Crystals of space group Pmm2 that contain sulfur compared by lattice parameter c, bulk modulus and formation energy

Calculations with PET-OMat-S+D3(BJ) in UPET 0.3.1 give the lattice parameter c, bulk modulus and formation energy of 7 crystals of space group Pmm2 that contain sulfur, collected in the table below.

```
crystal	c (Å)	bulk modulus (GPa)	formation energy (eV/atom)
Cd4Te3S	6.3240	42.98	-0.4186
Cd4Te2SeS	6.2348	46.09	-0.4633
ZnCd3Se2S2	5.8892	56.76	-0.6380
ZnCd3SeS3	5.8340	59.49	-0.6819
ZnCd3S4	5.7551	61.95	-0.7212
WMo3S8	5.4591	59.87	-0.9966
YAgTeS	4.4609	47.82	-1.1156
```

Looking at lattice parameter c alone, Cd4Te3S leads with 6.3240 Å, and YAgTeS trails with 4.4609 Å. Here lattice parameter c and formation energy rank the crystals identically, with no exceptions. Not every crystal listed here is guaranteed to be makeable. Calculations of this kind cannot settle that, and some exist only on paper.